Results for crystals that contain molybdenum: density and volume per atom

Entries: 14 crystals that contain molybdenum. Columns: density and volume per atom, as calculated with r2SCAN+rVV10 in VASP. Mean atomic mass comes from the formula alone, not from the calculations.

<table>
<tr><th>crystal</th><th>mean atomic mass (u)</th><th>density (g/cm³)</th><th>volume per atom (Å³)</th></tr>
<tr><td>TaMo3Te8 (Imm2)</td><td>124.13</td><td>7.90</td><td>26.1</td></tr>
<tr><td>WMo3Te8 (Imm2)</td><td>124.37</td><td>8.01</td><td>25.8</td></tr>
<tr><td>Mo2Te2SeS (P3m1)</td><td>93.02</td><td>6.93</td><td>22.3</td></tr>
<tr><td>NbMoSe4 (P-6m2)</td><td>84.12</td><td>6.47</td><td>21.6</td></tr>
<tr><td>WMoSe4 (P2_1/m)</td><td>99.28</td><td>7.75</td><td>21.3</td></tr>
<tr><td>VMo3Se8 (Imm2)</td><td>80.88</td><td>6.54</td><td>20.5</td></tr>
<tr><td>ReMoS4 (P-6m2)</td><td>68.40</td><td>6.30</td><td>18.0</td></tr>
<tr><td>VWMo2S8 (Pmm2)</td><td>56.93</td><td>5.30</td><td>17.8</td></tr>
<tr><td>AgMo3 (Cu3Au type)</td><td>98.93</td><td>10.50</td><td>15.6</td></tr>
<tr><td>Ta2ReMoP4 (Pmm2)</td><td>95.99</td><td>10.72</td><td>14.9</td></tr>
<tr><td>Mo2Si3Ge (Amm2)</td><td>58.13</td><td>7.02</td><td>13.8</td></tr>
<tr><td>Mo2SiC (R-3m)</td><td>58.00</td><td>7.50</td><td>12.8</td></tr>
<tr><td>Hf3Mo3CN5 (P2/m)</td><td>75.45</td><td>11.46</td><td>10.9</td></tr>
<tr><td>CrMoN2 (Pmm2)</td><td>43.99</td><td>8.06</td><td>9.1</td></tr>
</table>

The volume per atom ranges from 9.1 Å³ for CrMoN2 to 26.1 Å³ for TaMo3Te8. Where the volume per atom is larger, the mean atomic mass is higher in most cases. VWMo2S8 and Hf3Mo3CN5 run against this: VWMo2S8 has the larger volume per atom (17.8 Å³ against 10.9 Å³), yet its mean atomic mass is lower, 56.93 u against 75.45 u. Likewise, NbMoSe4 has a larger volume per atom than AgMo3 (21.6 Å³ against 15.6 Å³) while its mean atomic mass (84.12 u) is lower than that of AgMo3 (98.93 u). Averaged over the 3 crystals that contain tellurium, the volume per atom is 24.7 Å³, against 16.0 Å³ for the remaining ones.